For this numerical experiment the band gaps of 6 crystals of space group P3_121 were calculated with mBJ, using VASP 6.6.1, and the results are collected in the following table. The crystal structures were taken from an earlier relaxation with r2SCAN. The mean atomic mass is included for comparison. It follows from the formula and is not an outcome of the calculations.

| crystal | band gap (eV) | mean atomic mass (u) |
|---|---|---|
| GeO2 | 5.87 | 34.9 |
| BSbO4 | 4.49 | 32.8 |
| BPO4 | 9.81 | 17.6 |
| BAsO4 | 6.52 | 25.0 |
| BNO4 | 7.17 | 14.8 |
| TiO2 | 4.34 | 26.6 |

At the upper end of the band gap values stands BPO4 with 9.81 eV, and at the lower end stands TiO2 with 4.34 eV. As a rule, though not without exceptions, the crystals with a larger band gap are those with a lower mean atomic mass. One pair that departs from this trend is GeO2 and TiO2. Although the band gap of GeO2 is larger (5.87 eV compared with 4.34 eV), its mean atomic mass of 34.9 u is higher than the 26.6 u found for TiO2. Along the series BNO4 7.17 eV, BPO4 9.81 eV, BAsO4 6.52 eV, BSbO4 4.49 eV, in which a single element is replaced by the next heavier member of its group, the band gap does not change in one direction throughout.